We calculated the band gap and isotopically pure lattice thermal conductivity at 300 K of 9 crystals of space group R3m. The method was PBEsol. The program was VASP. The results are collected in the table below. The mean atomic mass is not a calculated result. It follows directly from the chemical formula.

```
crystal,band gap (eV),"lattice thermal conductivity at 300 K, single isotopes (W/(m K))",mean atomic mass (u)
Cd5Te2Se2S,0.000,4,100.73
Mg2Cd2TeS3,0.268,4,62.15
Cd2TeS,0.000,5,96.12
AlGa3InSb5,0.000,12,95.98
Al4Sb3P,0.249,20,63.02
Zn2BeS3,2.783,23,39.33
InN,0.000,77,64.41
GaN,1.793,203,41.87
AlN,3.706,208,20.49
```

- A pattern appears when we sort by mean atomic mass. As the mean atomic mass becomes higher, the isotopically pure lattice thermal conductivity at 300 K mostly becomes lower. Some crystals may break the pattern.
- Not every crystal follows this trend. Compare AlGa3InSb5 with Mg2Cd2TeS3. AlGa3InSb5 has the higher mean atomic mass of the two, 95.98 u against 62.15 u. Yet its isotopically pure lattice thermal conductivity at 300 K is higher, 12 W/(m K) against 4 W/(m K).
- The table contains 3 crystals that contain nitrogen. For these, the mean isotopically pure lattice thermal conductivity at 300 K comes to 163 W/(m K). For all others it comes to 11 W/(m K).
- Follow the isotopically pure lattice thermal conductivity at 300 K along AlN 208 W/(m K), GaN 203 W/(m K), InN 77 W/(m K). It decreases each time the changing element moves one row down its group.